For each of 13 crystals of three elements, the mean nearest-neighbour distance and effective hole mass were calculated with rVV10 in VASP 6.6.1 and entered in the table below.

| crystal | structure | mean nearest-neighbour distance (Å) | hole mass (mₑ) |
|---|---|---|---|
| H9C14I | Pnma | 1.1837 | 2.8 |
| LiNO3 | R3m | 1.4235 | 2.0 |
| YAl3N4 | P-43m | 1.9878 | 1.6 |
| GeSnO2 | Cmc2_1 | 2.0092 | 1.1 |
| Sc2Ge2O5 | P-3m1 | 2.2235 | 1.8 |
| CdSnO2 | P4mm | 2.2544 | 0.8 |
| Zn2Al2Se5 | P-3m1 | 2.4862 | 0.6 |
| ZrPtS4 | C2/m | 2.4882 | 0.9 |
| Ge2SeS | Pmn2_1 | 2.5434 | 0.4 |
| ZrSn3S8 | P-3m1 | 2.6150 | 0.7 |
| KYS2 | R-3m | 2.8778 | 0.6 |
| YTlS2 | R-3m | 2.8903 | 0.3 |
| RbYS2 | R-3m | 2.9161 | 0.6 |

On the whole, the effective hole mass is smaller where the mean nearest-neighbour distance is larger. A departure from this is found for ZrSn3S8 and Zn2Al2Se5. Although the mean nearest-neighbour distance of ZrSn3S8 is larger (2.6150 Å versus 2.4862 Å), its effective hole mass is larger (0.7 mₑ versus 0.6 mₑ).